The table below lists the Debye temperature and elastic constant C12 of 10 crystals of space group I4/mmm, all calculated with PBEsol in the unnamed plane-wave code.

| crystal | elastic Debye temperature (K) | C12 (GPa) |
|---|---|---|
| YFe2Si2 | 523.4 | 93.4 |
| NbAl5Ir2 | 468.4 | 111.0 |
| VRh8 | 518.5 | 119.1 |
| CuPdSn | 260.9 | 126.0 |
| V8Cr | 339.9 | 151.2 |
| V7Cu | 401.5 | 156.8 |
| V8Au | 408.4 | 158.9 |
| Nb8In | 276.6 | 164.5 |
| Nb8Au | 300.1 | 166.3 |
| Ta8Au | 268.4 | 181.3 |

The highest Debye temperature in the table belongs to YFe2Si2, at 523.4 K, and the lowest Debye temperature to CuPdSn, at 260.9 K. Crystals with a higher elastic constant C12 tend to have a lower Debye temperature. One pair that goes against it is V8Au and CuPdSn. Although V8Au has the higher elastic constant C12, 158.9 GPa compared with 126.0 GPa, its Debye temperature of 408.4 K is higher than the 260.9 K of CuPdSn. Down a group, the Debye temperature declines at each step in this series: V8Au 408.4 K, Nb8Au 300.1 K, Ta8Au 268.4 K.